## Computed densities of states near the Fermi level of crystals that contain silicon

Using FLEUR at the LDA level, we obtain the densities of states near the Fermi level of 17 crystals that contain silicon, listed in the table. The structures come from a prior relaxation with PBEsol. The formula fixes the mean atomic mass, so this column is not a calculated result.

| crystal | DOS within 0.2 eV of the Fermi level (states/eV per atom) | mean atomic mass (u) |
|---|---|---|
| Co2Si (P6_3/mmc) | 0.90 | 48.65 |
| CoSiGe (P-62m) | 0.70 | 53.22 |
| Ti2SiGe (Pmmm) | 0.58 | 49.11 |
| TiNi3Si3Ge (Pm) | 0.54 | 47.60 |
| HfTiSiGe (Pmm2) | 0.54 | 81.77 |
| Zr2TiTaSi4 (Pmmm) | 0.50 | 65.45 |
| TaNi3Si3Ge (Pm) | 0.42 | 64.24 |
| CuSi2 (I4/mcm) | 0.41 | 39.91 |
| CoPtSi2 (P2_1) | 0.39 | 77.55 |
| TiSiGe (F222) | 0.36 | 49.53 |
| PdSi (P2_13) | 0.35 | 67.25 |
| CuAgSi (P6_3/mmc) | 0.31 | 66.50 |
| ZrTiSi2 (P2_1/m) | 0.30 | 48.82 |
| NiSi2 (fluorite) | 0.30 | 38.29 |
| PdPtSiGe (Pm) | 0.28 | 100.55 |
| Pd2Si (P-62m) | 0.20 | 80.31 |
| Si3Sn (P2_1/m) | 0.20 | 50.74 |

HfTiSiGe and Pd2Si have nearly the same mean atomic mass (81.77 u and 80.31 u), but clearly different values of the density of states near the Fermi level (0.54 states/eV per atom and 0.20 states/eV per atom). Comparing the mean atomic mass with the density of states near the Fermi level, we see no consistent pattern. Grouping the 3 crystals that contain cobalt gives a mean density of states near the Fermi level of 0.66 states/eV per atom. Outside this group the mean is 0.38 states/eV per atom.